The table below lists the formation energy and volume per atom of 14 crystals of four elements, all calculated with vdW-DF-C09 in SIESTA 5.4.2.

```
crystal     structure  formation energy (eV/atom)  volume per atom (Å³)
In2NiCuAg4       Pmm2                        0.04                  16.5
GaIn3SbP3          Pm                       -0.11                  26.8
In8SbAs2P5        R3m                       -0.13                  27.7
SbAsTe2Se         R3m                       -0.14                  28.5
InB3SbN3         Pmm2                       -0.22                  18.7
GaSb3Te2S4         Cm                       -0.42                  25.1
Al6SbAsP4        C222                       -0.47                  22.6
Ca4ZnCdN4        Cmmm                       -1.00                  16.2
La2SnPbO6      P4/mmm                       -2.03                  15.6
Ba2SnPbO6      P4/mmm                       -2.19                  15.4
TaNb2AsO10         Pm                       -2.34                  13.5
NbV2RuO8         C2/m                       -2.50                  10.3
MgAl2SiO6       P-6m2                       -2.70                   9.6
Cs2MnTlF6       Fm-3m                       -2.81                  18.4
```

Now compare volume per atom with formation energy. On the whole, the crystals with a larger volume per atom are also the ones whose formation energy is higher. Compare GaSb3Te2S4 and In2NiCuAg4. GaSb3Te2S4 has the larger volume per atom, 25.1 Å³ against 16.5 Å³. But its formation energy, -0.42 eV/atom, is lower than the 0.04 eV/atom of In2NiCuAg4. InB3SbN3 and Cs2MnTlF6 are close in volume per atom (18.7 Å³ and 18.4 Å³) and still differ clearly in formation energy (-0.22 eV/atom and -2.81 eV/atom). If we pick out the 5 crystals that contain oxygen, their mean formation energy is -2.35 eV/atom, compared with -0.58 eV/atom for the remaining ones.